For 18 crystals of space group P4/mmm, the density, elastic constant C13 and Poisson's ratio were calculated with SevenNet-0 using SevenNet 0.13.0. The results are given in the table.

```
crystal     density (g/cm³)  C13 (GPa)  Poisson's ratio
Ba2LiScO4              4.57      26.86            0.260
Ba2Hf3PbO9             8.76      91.77            0.267
BaHfSnPbO6             8.45      88.08            0.272
NaInS                  3.33      −2.77            0.277
Pb2TeSe                7.83      14.24            0.287
ScInN2                 6.34     136.73            0.287
ZrTaC2                10.19     152.05            0.288
SnPb3Se4               7.42      13.19            0.307
Ba2LiGaO4              5.22      49.30            0.308
NaLaZr2O6              5.08     106.74            0.312
Cd2Fe6CN               8.35     122.41            0.349
AlFeNi6                8.14     165.84            0.360
Al2PdRu                7.77     142.70            0.370
Al2CoRh                7.07     167.66            0.372
CoCu6Ag                9.06     113.79            0.374
TaCo2Ir               15.52     178.77            0.377
Al4Ni3Ru               6.41     160.85            0.393
HfVN2                 10.16     177.07            0.406
```

Crystals with a higher Poisson's ratio tend to have a higher elastic constant C13, although not without exception. An exception is SnPb3Se4: its Poisson's ratio is higher than that of Ba2Hf3PbO9 (0.307 against 0.267), yet its elastic constant C13 is lower (13.19 GPa against 91.77 GPa).